The table lists the elastic constant C11, heat capacity at 300 K and transverse speed of sound of 17 crystals of three elements. All values were calculated with PBEsol in VASP 6.6.1.

```
crystal      structure  C11 (GPa)  isobaric heat capacity at 300 K (J/(K·mol of atoms))  transverse speed of sound (km/s)
TaV2N3             R32        639                                                 17.45                             5.089
Ti3AlN4          Pm-3m        547                                                 18.52                             6.162
IrAsSe           P2_13        361                                                 23.12                             3.111
NaYO2             R-3m        232                                                 21.54                             3.585
Zn2CdO3          I-4m2        185                                                 20.59                             2.161
AlCuRu    half-Heusler        177                                                 23.17                             1.442
GaAlP2           P-4m2        161                                                 21.27                             3.893
ZnCdO2             R3m        151                                                 20.85                             1.960
CuPtSb2          P-3m1        149                                                 25.00                             1.795
AgBiS2            R-3m        117                                                 24.97                             1.670
AlIn4As5         I-4m2        102                                                 23.52                             2.310
Cd3TeSe2         P-3m1         99                                                 25.87                             1.954
MgCdSe2            R3m         76                                                 23.59                             1.832
Cd2TeS            P3m1         68                                                 23.91                             1.601
SrIF            P4/nmm         66                                                 23.97                             1.700
CsLiSe          P4/nmm         41                                                 24.30                             1.730
K4CdP2            R-3m         31                                                 24.68                             1.979
```

The highest elastic constant C11 belongs to TaV2N3 (639 GPa), the lowest elastic constant C11 to K4CdP2 (31 GPa). The heat capacity at 300 K mostly goes down as the elastic constant C11 goes up. CuPtSb2 and Cd2TeS go against this. CuPtSb2 has the higher elastic constant C11 (149 GPa against 68 GPa), yet its heat capacity at 300 K is higher (25.00 J/(K·mol of atoms) against 23.91 J/(K·mol of atoms)). Cd3TeSe2 and CsLiSe are another exception. Cd3TeSe2 has the higher elastic constant C11 (99 GPa against 41 GPa), yet its heat capacity at 300 K is higher than that of CsLiSe: 25.87 J/(K·mol of atoms) against 24.30 J/(K·mol of atoms).